**Calculated degree of spin polarisation near the Fermi level and mean nearest-neighbour distance for crystals that contain gallium**

Using GPAW with PBEsol, we computed the degree of spin polarisation near the Fermi level and mean nearest-neighbour distance of 11 crystals that contain gallium. The results are listed in the table.

| crystal | structure | degree of spin polarisation (%) | mean nearest-neighbour distance (Å) |
|---|---|---|---|
| GaFe3C | Pm-3m | 56.9 | 2.0221 |
| GaCo | P6/mmm | 69.2 | 2.4431 |
| Mn3GaCo3Ge | P4mm | 4.2 | 2.4407 |
| MnGaSe2I | P2/m | 11.0 | 2.5689 |
| ZrGa2Fe2 | I4/mmm | 2.4 | 2.4986 |
| GaFe3Co4 | P4/mmm | 32.8 | 2.4354 |
| Mn4AlGaB4 | Cmmm | 26.2 | 1.9979 |
| V6GaGe | Pm-3 | 10.0 | 2.4141 |
| Mn3GaCo3Sn | P4mm | 12.2 | 2.4766 |
| Mn3GaCo3Si | P4mm | 6.9 | 2.4010 |
| CeGa2Pd2 | P4/nmm | 51.6 | 2.6256 |

Within this set of crystals, degree of spin polarisation near the Fermi level and mean nearest-neighbour distance showed no clear connection. Along the series Mn3GaCo3Si 6.9 %, Mn3GaCo3Ge 4.2 %, Mn3GaCo3Sn 12.2 %, in which one element moved down its group, the degree of spin polarisation near the Fermi level did not follow a single direction.